## Calculated formation energy and net spin moment per atom outside the frozen 4f shells of crystals that contain germanium

The table below lists the formation energy and net spin moment per atom outside the frozen 4f shells of 11 crystals that contain germanium, calculated at the PBE level with VASP 6.6.1. The mean atomic mass column comes from the formula alone and involves no calculation.

| crystal | structure | mean atomic mass (u) | formation energy (eV/atom) | net moment per atom, without frozen 4f (μB) |
|---|---|---|---|---|
| DyNi2SiGe | P4/nmm | 76.12 | −0.775 | 0.00 |
| Dy2CoSi3Ge | Cmcm | 77.26 | −0.567 | 0.00 |
| TmSc2CoGe3 | C2/m | 76.52 | −0.770 | 0.00 |
| HoCo6Ge6 | P6/mmm | 73.41 | −0.343 | 0.00 |
| Ho3Fe2Rh2Ge4 | Immm | 100.26 | −0.634 | 0.30 |
| TbFe2RhGe2 | Cmmm | 86.46 | −0.476 | 0.39 |
| TmFe4Ge2 | P4_2/mnm | 76.80 | −0.300 | 0.57 |
| Sm3Fe9SiGe9 | Cm | 74.34 | −0.152 | 0.71 |
| TbFe6Ge6 | Cmcm | 71.52 | −0.275 | 0.88 |
| Tb3Mn4Si2Ge2 | Immm | 81.63 | −0.415 | 0.99 |
| TbFe10Ge2 | P4/nmm | 66.36 | −0.135 | 1.65 |

TbFe10Ge2 shows the highest formation energy in the table, at −0.135 eV/atom, whilst DyNi2SiGe shows the lowest, at −0.775 eV/atom. Crystals whose formation energy is higher mostly show a larger net spin moment per atom outside the frozen 4f shells as well.

Compare HoCo6Ge6 with Ho3Fe2Rh2Ge4: formation energy −0.343 eV/atom against −0.634 eV/atom, net spin moment per atom outside the frozen 4f shells 0.00 μB against 0.30 μB. Here the higher formation energy comes with a smaller net spin moment per atom outside the frozen 4f shells, contrary to the tendency. TmFe4Ge2 and Tb3Mn4Si2Ge2 are a further exception: TmFe4Ge2 has the higher formation energy (−0.300 eV/atom against −0.415 eV/atom), yet its net spin moment per atom outside the frozen 4f shells, at 0.57 μB, is smaller than that of Tb3Mn4Si2Ge2 at 0.99 μB. Splitting the table, the 6 crystals that contain iron give a mean formation energy of −0.329 eV/atom and the others −0.574 eV/atom.